### Calculated values for crystals that contain silver: elastic constant C33, mean nearest-neighbour distance, minimum optical phonon frequency and elastic constant C12

The table that follows gives calculated values of elastic constant C33, mean nearest-neighbour distance, minimum optical phonon frequency and elastic constant C12 for 8 crystals that contain silver. All calculations were run in the unnamed plane-wave code with PBEsol.

```
crystal	structure	C33 (GPa)	mean nearest-neighbour distance (Å)	min. optical phonon at Γ (cm⁻¹)	C12 (GPa)
Mg2AlAgTe4	I-42m	53	2.683	36.87	36.49
SrCd2Ag	P4/mmm	72	3.042	77.37	40.25
Zn2AlAgTe4	I-42m	67	2.643	42.30	40.68
NaCdAgSiS4	I-4	77	2.304	43.54	47.28
Mg2AlAgS4	I-42m	76	2.338	60.25	58.11
AgAuSn	R3m	153	2.833	60.03	74.14
AlCuAg	P3m1	221	2.593	84.37	98.74
AgPd3	I4/mmm	219	2.756	138.09	174.04
```

A higher elastic constant C12 generally goes along with a higher elastic constant C33 in this table. Counter to this trend, the elastic constant C12 of Zn2AlAgTe4 (40.68 GPa) is higher than that of SrCd2Ag (40.25 GPa), and yet the elastic constant C33 of Zn2AlAgTe4 (67 GPa) is lower than that of SrCd2Ag (72 GPa). Of the crystals listed, AlCuAg has the highest elastic constant C33, at 221 GPa, and Mg2AlAgTe4 the lowest, at 53 GPa.